Calculated with r2SCAN in VASP 6.6.1, the net spin moment per atom and Poisson's ratio of 6 crystals that contain strontium are summarized in the following table.

| crystal | structure | net moment per atom (μB) | Poisson's ratio |
|---|---|---|---|
| Sr2FeRuO6 | Fm-3m | 0.797 | 0.2699 |
| SrFeO3 | cubic perovskite | 0.784 | 0.2278 |
| Sr2FeBiO6 | Fm-3m | 0.494 | 0.2786 |
| Sr2LuFeO6 | Fm-3m | 0.300 | 0.2773 |
| Sr2YFeO6 | Fm-3m | 0.300 | 0.3008 |
| SrNi2O6 | P-31m | 0.222 | 0.3487 |

The Poisson's ratio ranges from 0.2278 for SrFeO3 to 0.3487 for SrNi2O6. Across the table, net spin moment per atom and Poisson's ratio broadly move in opposite directions. One departure from this trend involves Sr2FeRuO6 and SrFeO3: although the net spin moment per atom of Sr2FeRuO6 is larger (0.797 μB versus 0.784 μB), its Poisson's ratio, 0.2699, is higher than that of SrFeO3, 0.2278.